**Mean nearest-neighbour distance and minimum direct gap for a set of crystals of four elements**

For 12 crystals of four elements, the mean nearest-neighbour distance and minimum direct gap were calculated with LDA in Quantum ESPRESSO and collected in the table below.

```
crystal             mean nearest-neighbour distance (Å)  minimum direct gap (eV)
ScInCS (P3m1)                                     2.186                      1.2
Sr2HfTiO6 (Amm2)                                  2.052                      2.9
Sr2NbAlO6 (P4/mmm)                                2.057                      1.1
ScAlInN3 (P3m1)                                   2.152                      2.2
Pb4Te2SeS (R3m)                                   3.048                      0.3
HgPbSeS (P3m1)                                    2.634                      0.7
TaNbB2O8 (I-4m2)                                  1.553                      3.1
SrCaSn2O6 (Imm2)                                  2.105                      2.5
La2ScGaO6 (R-3)                                   2.052                      4.5
Ca2MgSO6 (Fm-3m)                                  1.861                      3.3
SrCaTi2O6 (Fm-3m)                                 2.075                      1.9
Hf2SiGeO8 (I-4)                                   1.774                      4.8
```

In most pairs of crystals, the one with the larger minimum direct gap had the smaller mean nearest-neighbour distance. ScAlInN3 and Sr2NbAlO6 did not fit this. The minimum direct gap of ScAlInN3 was larger (2.2 eV against 1.1 eV), but its mean nearest-neighbour distance, 2.152 Å, was larger than the 2.057 Å of Sr2NbAlO6. The 8 crystals that contain oxygen averaged 3.0 eV in minimum direct gap, while all other crystals averaged 1.1 eV. At the two ends of the range of minimum direct gap stood Hf2SiGeO8 with 4.8 eV and Pb4Te2SeS with 0.3 eV.